Computed transverse speed of sound and entropy at 298 K across elemental crystals

The table below lists transverse speed of sound and entropy at 298 K for 17 elemental crystals, all calculated at the PET-OMAD-S level with UPET 0.3.1.

| crystal | structure | transverse speed of sound (km/s) | entropy at 298 K (J/(K·mol of atoms)) |
|---|---|---|---|
| Ba | bcc | 1.158 | 63.1 |
| In | Cmce | 1.404 | 50.8 |
| Hf | fcc | 1.478 | 51.2 |
| Sr | hcp | 1.489 | 54.3 |
| Nb | bcc | 1.589 | 37.3 |
| Sn | diamond | 1.805 | 45.0 |
| Y | fcc | 2.200 | 44.4 |
| Ca | fcc | 2.250 | 41.8 |
| Ge | P6_3/mmc | 2.812 | 33.2 |
| Mo | bcc | 2.981 | 29.2 |
| Os | hcp | 3.235 | 31.2 |
| Mg | hcp | 3.303 | 31.4 |
| Cr | bcc | 3.456 | 23.0 |
| Rh | R-3m | 3.488 | 30.3 |
| Si | I4_1/amd | 3.864 | 25.8 |
| Si | diamond | 4.671 | 20.2 |
| P | R-3m | 4.698 | 21.4 |

The highest transverse speed of sound in the table belongs to P, at 4.698 km/s, and the lowest to Ba, at 1.158 km/s. Looking across the table, entropy at 298 K tends to fall as transverse speed of sound rises, although the trend is not strict. Against this trend, Sr has a higher transverse speed of sound than In (1.489 km/s and 1.404 km/s), but its entropy at 298 K of 54.3 J/(K·mol of atoms) is higher than the 50.8 J/(K·mol of atoms) of In. One more exception appears for Y and Nb. Even though Y has the higher transverse speed of sound, 2.200 km/s versus 1.589 km/s for Nb, the entropy at 298 K of Y is higher, with 44.4 J/(K·mol of atoms) versus 37.3 J/(K·mol of atoms).